**Calculated bulk modulus, mean nearest-neighbour distance and density of crystals of two elements**

Listed in this table are 12 crystals of two elements, together with their bulk modulus, mean nearest-neighbour distance and density. All values were calculated with vdW-DF3-opt2 using Quantum ESPRESSO.

```
crystal             bulk modulus (GPa)  mean nearest-neighbour distance (Å)  density (g/cm³)
CuO (rock salt)                 197.67                                2.103            7.104
Te2S (Fmmm)                      51.69                                2.768            5.322
Y4O (Pm-3m)                      65.88                                2.654            5.240
ZnO (rock salt)                 180.21                                2.146            6.833
ZrN (rock salt)                 260.80                                2.288            7.296
Si5Sn (I-4m2)                    77.85                                2.415            3.193
La4O (Pm-3m)                     52.12                                2.796            6.892
MgB2 (P6/mmm)                   149.61                                2.011            2.670
Zr3C2 (P-3m1)                   148.17                                2.279            6.396
CdSe (zinc blende)               48.57                                2.661            5.477
HgSe (zinc blende)               46.87                                2.688            7.760
AlB2 (P6/mmm)                   184.34                                1.953            3.148
```

At the upper end of the range in bulk modulus stands ZrN, with 260.80 GPa. At the lower end stands HgSe, with 46.87 GPa. The bulk modulus generally decreases as the mean nearest-neighbour distance increases. Where the mean nearest-neighbour distance is larger, the bulk modulus is for the most part lower. The tendency does not hold for ZrN and MgB2. With a mean nearest-neighbour distance of 2.288 Å, ZrN lies above MgB2 at 2.011 Å, yet the bulk modulus of ZrN is higher, with 260.80 GPa against 149.61 GPa. The same irregularity appears in the comparison of La4O with CdSe. Here the mean nearest-neighbour distance of La4O (2.796 Å) is larger than that of CdSe (2.661 Å), and yet the bulk modulus of La4O is higher, 52.12 GPa against 48.57 GPa. ZrN and Zr3C2 have nearly the same mean nearest-neighbour distance (2.288 Å and 2.279 Å) but clearly different values of bulk modulus (260.80 GPa and 148.17 GPa).